Films that contain niobium: calculated mean nearest-neighbour distance, surface energy and work function

The following table reports calculated values of the mean nearest-neighbour distance, surface energy and work function for 16 films that contain niobium, obtained at the PBEsol level in VASP.

```
crystal         crystal structure    film  mean nearest-neighbour distance (Å)  surface energy (J/m²)  work function (eV)
NbAl2Ru(100)                I-4m2   5.9 Å                                 2.63                   2.13               4.501
TiNbMo2(010)                 Imm2   8.8 Å                                 2.62                   2.63               4.516
NaNbSe2(11-20)           P6_3/mmc   8.8 Å                                 2.61                   1.13               3.696
NbAlRu2(110)              Heusler   6.5 Å                                 2.59                   2.81               4.607
NbMoAs2(11-20)              P-6m2   7.9 Å                                 2.51                   1.41               4.329
NbInNi2(110)               P4/mmm   8.9 Å                                 2.51                   1.44               4.290
TaNbAsP(100)                 Imm2  10.1 Å                                 2.49                   2.67               4.745
NbVS4(100)                   Cmmm   8.2 Å                                 2.30                   0.45               5.273
Hf2NbC3(001)               I4/mmm   6.8 Å                                 2.22                   1.93               3.580
Zr2NbCN2(010)                Imm2   6.8 Å                                 2.18                   1.56               2.870
Nb2CN(110)                 P4/mmm   4.4 Å                                 2.16                   1.59               3.346
Nb3CN2(001)                  Immm   9.4 Å                                 2.12                   2.10               3.470
TaNbVC3(010)                 Imm2   6.6 Å                                 2.09                   1.64               3.752
TaNbN(11-20)                 P3m1   6.2 Å                                 2.07                   2.99               3.691
Nb2VCN2(110)               I4/mmm   6.5 Å                                 2.06                   1.51               3.380
Ti2NbWO8(001)                Immm   3.4 Å                                 1.92                   1.09               4.842
```

- No consistent connection between the mean nearest-neighbour distance and the surface energy emerges from these data.
- Although the mean nearest-neighbour distances of TaNbN(11-20) (2.07 Å) and Nb2VCN2(110) (2.06 Å) are almost equal, their surface energies differ markedly, at 2.99 J/m² and 1.51 J/m².
- A mean surface energy of 1.20 J/m² is found for the 3 crystals that contain vanadium, whereas the others reach an average of 1.96 J/m².
- At one end of the range of surface energies stands TaNbN(11-20) with 2.99 J/m², at the other NbVS4(100) with 0.45 J/m².